**C-axis lattice thermal conductivity at 300 K, Poisson's ratio and elastic constant C12 for a set of crystals that contain aluminium**

Below are the c-axis lattice thermal conductivity at 300 K, Poisson's ratio and elastic constant C12 for 6 crystals that contain aluminium, calculated with PET-MAD-S 1.6 as implemented in UPET.

| crystal | structure | c-axis lattice thermal conductivity at 300 K (W/(m K)) | Poisson's ratio | C12 (GPa) |
|---|---|---|---|---|
| Al3Sb2As | I-4m2 | 28.29 | 0.258 | 22.01 |
| HgAl2Se4 | I-4 | 2.00 | 0.259 | 24.02 |
| Al4GaSb5 | I-4 | 31.18 | 0.278 | 32.52 |
| Al2GaInSb4 | P3m1 | 9.52 | 0.274 | 33.40 |
| Al3SbAsP | P3m1 | 21.21 | 0.265 | 39.74 |
| Al2GaIn2N5 | R3m | 26.89 | 0.291 | 108.27 |

Al2GaIn2N5 has the highest Poisson's ratio in the table at 0.291, while Al3Sb2As has the lowest at 0.258. Crystals with a higher Poisson's ratio tend to have a higher elastic constant C12 as well, though the trend is not strict. One pair that goes against the trend is Al4GaSb5 and Al3SbAsP. The Poisson's ratio is 0.278 for Al4GaSb5 and 0.265 for Al3SbAsP, while the elastic constant C12 is 32.52 GPa and 39.74 GPa, so the elastic constant C12 of Al4GaSb5 is lower despite its higher Poisson's ratio. Splitting the table, the 3 crystals that contain gallium come to a mean Poisson's ratio of 0.281, and the others to 0.261.